The table listed the density of states near the Fermi level, maximum atomic spin moment and change in volume per atom of 7 palladium-doped crystals, calculated with PBE in the unnamed plane-wave code.

| crystal | crystal structure | defect | DOS within 0.4 eV of the Fermi level (states/eV per atom) | max. spin moment of an atom (μB) | change in volume (%) |
|---|---|---|---|---|---|
| Al3CoNiPt | C2/m | Pd-doped, cell of 24 atoms | 0.5 | 0.58 | -0.143 |
| V3Co2NiSi3 | P3m1 | Pd-doped, cell of 36 atoms | 0.5 | 0.53 | 1.529 |
| CaCoAgAs2 | I-4m2 | Pd-doped, cell of 30 atoms | 0.6 | 1.24 | 0.999 |
| Al2CoPt | P4/mmm | Pd-doped, cell of 32 atoms | 0.4 | 0.81 | -0.116 |
| TaCo2 | cubic Laves | Pd-doped, cell of 24 atoms | 1.4 | 0.36 | 1.850 |
| Al2CoNi | Heusler | Pd-doped, cell of 32 atoms | 0.5 | 0.63 | 1.562 |
| MnFe6Co | P4/mmm | Pd-doped, cell of 32 atoms | 1.0 | 2.43 | 1.619 |

A higher density of states near the Fermi level mostly went together with a larger change in volume per atom. Not every crystal followed this tendency. Pd-doped CaCoAgAs2, with a density of states near the Fermi level of 0.6 states/eV per atom, had a higher density of states near the Fermi level than Pd-doped Al2CoNi (0.5 states/eV per atom), yet its change in volume per atom of 0.999 % was smaller than the 1.562 % of Pd-doped Al2CoNi.

Taken separately, the 3 crystals that contain aluminium averaged 0.5 states/eV per atom in density of states near the Fermi level, while the others averaged 0.9 states/eV per atom. The highest density of states near the Fermi level was calculated for Pd-doped TaCo2, at 1.4 states/eV per atom, and the lowest density of states near the Fermi level for Pd-doped Al2CoPt, at 0.4 states/eV per atom.